**Values of minimum direct gap and electron affinity for sheets that contain sulfur**

The table lists 12 sheets that contain sulfur together with their minimum direct gap and electron affinity. All values were calculated with PBEsol in the unnamed code.

| crystal | minimum direct gap (eV) | electron affinity (eV) |
|---|---|---|
| NbRhS4 | 0.213 | 5.6 |
| RhSbS4 | 0.532 | 5.5 |
| TaRhS4 | 0.355 | 5.5 |
| Bi2Sb2Te2SeS3 | 1.269 | 4.8 |
| PtS2 | 1.901 | 4.6 |
| Li3ScGa2S6 | 2.526 | 4.5 |
| MoS2 | 1.806 | 4.2 |
| MoSeS | 1.614 | 4.0 |
| Al6Se5S | 1.986 | 4.0 |
| Ga2SeS | 2.329 | 3.8 |
| As2S3 | 1.960 | 3.8 |
| WSeS | 1.709 | 3.7 |

The minimum direct gap is largest for Li3ScGa2S6 (2.526 eV) and smallest for NbRhS4 (0.213 eV). Sorting the rows by electron affinity reveals a pattern. Crystals whose electron affinity is larger tend to have a minimum direct gap that is smaller, though not in every case. Li3ScGa2S6 and WSeS go against this tendency. Li3ScGa2S6 has the larger electron affinity of the two (4.5 eV and 3.7 eV), but its minimum direct gap of 2.526 eV is larger than that of WSeS, which is 1.709 eV. Another exception is PtS2 compared with MoSeS. PtS2 has the larger electron affinity, 4.6 eV against 4.0 eV. Yet its minimum direct gap is larger, 1.901 eV compared with 1.614 eV. For the minimum direct gap, a mean of 0.367 eV holds for the 3 crystals that contain rhodium, and a mean of 1.900 eV for the others.